Here are 11 crystals that contain carbon with their maximum zone-centre phonon frequency without LO shift, electron mean free path at 300 K, basal-plane product of resistivity and mean free path and basal-plane phonon-limited resistivity at 300 K. Every value comes from an r2SCAN calculation in the unnamed code.

| crystal | max. phonon at Γ, no LO shift (cm⁻¹) | electron mean free path at 300 K (nm) | basal-plane product of resistivity and mean free path (×10⁻¹⁶ Ω m²) | basal-plane phonon-limited resistivity at 300 K (μΩ cm) |
|---|---|---|---|---|
| ZrHf2C3 (I4/mmm) | 623.13 | 22 | 32.069 | 16.45 |
| ZrVC2 (P-6m2) | 755.20 | 5 | 29.660 | 62.09 |
| ZrTiC2 (R-3m) | 695.67 | 18 | 28.738 | 17.24 |
| ScNbC2 (R-3m) | 704.73 | 12 | 26.688 | 26.04 |
| TaAlC2 (R-3m) | 760.80 | 8 | 17.935 | 25.97 |
| TiVMoC2 (R3m) | 683.13 | 7 | 14.291 | 20.67 |
| ZrTaC2 (R-3m) | 697.39 | 6 | 10.938 | 18.52 |
| NbVC2 (P-6m2) | 754.76 | 4 | 10.906 | 39.23 |
| TiVC2 (R-3m) | 751.55 | 4 | 10.656 | 29.83 |
| TiTaC2 (R-3m) | 731.55 | 6 | 9.689 | 16.01 |
| WMoC (R3m) | 654.00 | 7 | 7.538 | 11.89 |

As the maximum zone-centre phonon frequency without LO shift goes up, the basal-plane phonon-limited resistivity at 300 K mostly goes up with it. Take TiTaC2 and TiVMoC2: the maximum zone-centre phonon frequency without LO shift is higher for TiTaC2 (731.55 cm⁻¹ against 683.13 cm⁻¹), but the basal-plane phonon-limited resistivity at 300 K is lower (16.01 μΩ cm against 20.67 μΩ cm). TaAlC2 and NbVC2 likewise go against the tendency. Although TaAlC2 has a higher maximum zone-centre phonon frequency without LO shift than NbVC2 (760.80 cm⁻¹ and 754.76 cm⁻¹), the basal-plane phonon-limited resistivity at 300 K of TaAlC2 is lower (25.97 μΩ cm and 39.23 μΩ cm). ZrVC2 and TiVC2 have nearly the same maximum zone-centre phonon frequency without LO shift, 755.20 cm⁻¹ and 751.55 cm⁻¹, but clearly different basal-plane phonon-limited resistivities at 300 K, 62.09 μΩ cm and 29.83 μΩ cm.